We start with 6 crystals of space group R3 that contain sulfur. Their elastic constant C12, density and elastic constant C44 were calculated with PET-OMat-S+D3(BJ) in UPET 0.3.1, and the table shows the results.

| crystal | C12 (GPa) | density (g/cm³) | C44 (GPa) |
|---|---|---|---|
| AlGa2InS6 | 76.5 | 4.2 | 20.83 |
| AlIn3S6 | 72.2 | 4.5 | 22.70 |
| Li2ZrSO6 | 49.0 | 4.2 | 132.86 |
| Sn3Se5S | 37.5 | 5.7 | 9.37 |
| Sn3Se4S2 | 34.3 | 5.5 | 8.50 |
| Sn3SeS5 | 33.6 | 4.7 | 4.76 |

Crystals with a higher elastic constant C12 tend to have a lower density, although the trend is not strict. Sn3Se5S and Sn3SeS5 are an example that does not fit. Although the elastic constant C12 of Sn3Se5S is higher (37.5 GPa, versus 33.6 GPa for Sn3SeS5), its density is higher (5.7 g/cm³, versus 4.7 g/cm³). The mean density is 5.3 g/cm³ for the 3 crystals that contain selenium and 4.3 g/cm³ for all other crystals in the table.